### Table of density and volume per atom: crystals that contain selenium

Values: density and volume per atom of 12 crystals that contain selenium, obtained from SevenNet-0 calculations run in SevenNet. The mean atomic mass follows directly from the formula.

```
crystal             density (g/cm³)  mean atomic mass (u)  volume per atom (Å³)
LuTaSe4 (P-4m2)               7.978                111.97                 23.31
Ni3Se4 (C2/m)                 6.919                 70.28                 16.87
ZrSeO (P2_13)                 6.014                 62.06                 17.14
NaMo3Se3 (P6_3/m)             5.977                 78.25                 21.74
CaH2Se3CCl (C2/m)             3.209                 40.81                 21.12
HgSe (zinc blende)            7.520                139.78                 30.87
Zn2Hg2SeS3 (P3m1)             6.037                 88.39                 24.31
Cd5Te2Se2S (R3m)              5.289                100.73                 31.62
MgCd3Se2S2 (Amm2)             4.443                 72.95                 27.27
Zn2Cd2TeSe3 (Cm)              5.316                 90.01                 28.12
Nb2Se3 (P2_1/m)               6.706                 84.55                 20.93
ZnHgTeSe (Pmm2)               6.524                118.14                 30.07
```

The volume per atom is largest for Cd5Te2Se2S, at 31.62 Å³, and smallest for Ni3Se4, at 16.87 Å³. Broadly, volume per atom and mean atomic mass rise together, so a larger volume per atom usually means a higher mean atomic mass. Compare CaH2Se3CCl and Ni3Se4: the volume per atom is 21.12 Å³ against 16.87 Å³, so larger for CaH2Se3CCl, but the mean atomic mass of CaH2Se3CCl, 40.81 u, is lower than the 70.28 u of Ni3Se4. The same holds for Cd5Te2Se2S relative to ZnHgTeSe: with 31.62 Å³ against 30.07 Å³, Cd5Te2Se2S has the larger volume per atom, and its mean atomic mass is nevertheless lower, at 100.73 u against 118.14 u. With volume per atom 21.12 Å³ for CaH2Se3CCl and 20.93 Å³ for Nb2Se3, the two are close, yet their mean atomic masses differ clearly: 40.81 u against 84.55 u. Mean volume per atom: 29.94 Å³ for the 3 crystals that contain tellurium, 22.62 Å³ for the rest. Calculations of this kind leave open whether all these crystals can be made. Some are known only on paper.